## Effective electron mass, effective hole mass and band gap for a set of crystals of four elements

Below are the effective electron mass, effective hole mass and band gap of 8 crystals of four elements. The values are results of vdW-DF calculations carried out with SIESTA. Before the calculations, the structures were relaxed using r2SCAN.

| crystal | electron mass (mₑ) | hole mass (mₑ) | band gap (eV) |
|---|---|---|---|
| LaScAl2O6 (Imm2) | 1.753 | 1.15 | 3.693 |
| MgAg2SnS4 (I-42m) | 0.181 | 0.43 | 0.754 |
| Ga2InAsP2 (Cm) | 0.069 | 0.15 | 0.990 |
| NbVAg2O6 (Fm-3m) | 0.303 | 1.60 | 0.412 |
| Zn3HgSe2S2 (Cm) | 0.105 | 0.31 | 0.730 |
| CaMgMo2N6 (Cm) | 0.759 | 1.03 | 0.321 |
| Sc3AlInN5 (Imm2) | 0.359 | 0.48 | 0.911 |
| Zn3TeSeS (Imm2) | 0.125 | 0.27 | 1.378 |

A larger effective hole mass usually goes together with a larger effective electron mass in this table. One exception is NbVAg2O6. Its effective hole mass is larger than that of CaMgMo2N6 (1.60 mₑ against 1.03 mₑ), but its effective electron mass, 0.303 mₑ, is smaller than that of CaMgMo2N6, 0.759 mₑ. Of all crystals in the table, NbVAg2O6 has the largest effective hole mass, at 1.60 mₑ. Ga2InAsP2 has the smallest, at 0.15 mₑ. For the 3 crystals that contain sulfur, the mean effective hole mass is 0.34 mₑ. The rest have a mean of 0.88 mₑ.